Worked example: Fermi velocity, density of states near the Fermi level, mean nearest-neighbour distance and density for crystals of three elements

Below are 11 crystals of three elements. Their Fermi velocity, density of states near the Fermi level, mean nearest-neighbour distance and density were computed at the SCAN level with VASP.

```
crystal	mean Fermi velocity (×10⁵ m/s)	DOS within 0.2 eV of the Fermi level (states/eV per atom)	mean nearest-neighbour distance (Å)	density (g/cm³)
Co2NiCu (I4/mmm)	3.345	0.885	2.411	9.279
NiCuRh (I4mm)	3.782	0.866	2.499	10.440
CoNiCu (I4mm)	3.962	0.688	2.438	9.338
FeCo2Pt (C2/m)	4.358	0.655	2.518	12.205
Al2NiRh (Heusler)	5.063	0.576	2.524	7.232
Ti2MnOs (Heusler)	4.969	0.531	2.615	10.280
NbOF2 (P4/mmm)	4.001	0.512	1.998	3.711
InAuSb2 (P-4m2)	7.217	0.471	2.679	7.396
SiPbSb2 (R3m)	7.123	0.441	2.739	6.028
HfMoSi2 (Pmm2)	5.959	0.414	2.637	8.694
GeSnPb2 (P-4m2)	6.943	0.192	2.801	7.214
```

A tendency appears when we sort by the mean nearest-neighbour distance. As the mean nearest-neighbour distance becomes larger, the Fermi velocity mostly becomes higher. NiCuRh and NbOF2 run against this tendency. Although NiCuRh has the larger mean nearest-neighbour distance (2.499 Å, compared with 1.998 Å for NbOF2), its Fermi velocity of 3.782 ×10⁵ m/s is lower than the 4.001 ×10⁵ m/s of NbOF2.